Formation energy, volume per atom and band gap across crystals that contain sulfur, computed values

For 15 crystals that contain sulfur we computed the formation energy, volume per atom and band gap with LDA in Quantum ESPRESSO, and the results are collected in the table.

```
crystal,structure,formation energy (eV/atom),volume per atom (Å³),band gap (eV)
PdS2,Pa-3,-0.4169,16.3,0.00
Nb4CS3,P3m1,-0.9248,14.1,0.00
NiS,R3m,-0.5758,12.8,0.00
ZnHgS2,R3m,-0.5305,21.4,0.28
Ag3AuS2,R32,-0.0357,21.8,0.90
Sr2ZrHfS6,I4/m,-1.9452,22.3,0.81
Pt2Se3S,P3m1,-0.4452,18.5,0.00
BaFe2S4,I4/m,-1.1078,18.6,0.00
Pt2TeSeS2,P3m1,0.0046,19.5,0.00
CdS,zinc blende,-0.6739,23.8,0.91
FeS,P4/nmm,-0.7520,15.0,0.00
CdS,rock salt,-0.6015,19.1,0.00
La4TeS3,Pm-3m,-2.0509,26.2,0.00
SrPb3S4,Pm-3m,-1.0637,25.1,0.18
In2TeS,Fmmm,-0.3354,26.6,0.00
```

In the formation energy column the two ends are Pt2TeSeS2 and La4TeS3: Pt2TeSeS2 has the highest formation energy with 0.0046 eV/atom, and La4TeS3 the lowest formation energy with -2.0509 eV/atom. Knowing the volume per atom of a crystal in this table tells you little about its formation energy. The volume per atom of La4TeS3 (26.2 Å³) is very close to that of In2TeS (26.6 Å³), while the formation energy is clearly different: -2.0509 eV/atom for La4TeS3 and -0.3354 eV/atom for In2TeS.